Here we have calculated the densities for 16 crystals that contain hafnium, using PBE as the method and the unnamed code as the program, and collected the results in a table. The mean atomic mass is listed only for comparison, since it can be found from the formula without any calculation.

| crystal | structure | density (g/cm³) | mean atomic mass (u) |
|---|---|---|---|
| Zr2HfS6 | R-3 | 3.87 | 61.48 |
| HfN | NiAs type | 13.57 | 96.25 |
| Hf4C3 | P6/mmm | 10.98 | 107.14 |
| Hf2O3 | Cm | 10.10 | 81.00 |
| ZrHfS3 | Immm | 4.85 | 73.18 |
| ScHf2 | P6_3/mmc | 9.65 | 133.98 |
| HfBiH2 | P6/mmm | 8.47 | 97.37 |
| KHf | CsCl type | 5.62 | 108.79 |
| HfBr | P6/mmm | 8.42 | 129.20 |
| HfAl3N | Pm-3m | 6.21 | 54.69 |
| HfTi5N6 | P-3m1 | 6.97 | 41.82 |
| La4HfO | F-43m | 5.54 | 125.02 |
| HfB3N | Pm-3m | 7.91 | 44.99 |
| Hf3Ta2O | P6/mmm | 8.34 | 152.23 |
| CsHf | rock salt | 5.87 | 155.70 |
| Cs3Sc2Hf | P6/mmm | 4.41 | 111.19 |

- Reading down the column, we find that the density is highest for HfN, at 13.57 g/cm³, and lowest for Zr2HfS6, at 3.87 g/cm³.
- If we compare the mean atomic mass with the density, no clear pattern appears in these data.
- The mean atomic mass of Hf4C3 (107.14 u) is almost equal to that of KHf (108.79 u), and yet their values of density are clearly apart: 10.98 g/cm³ for Hf4C3 and 5.62 g/cm³ for KHf.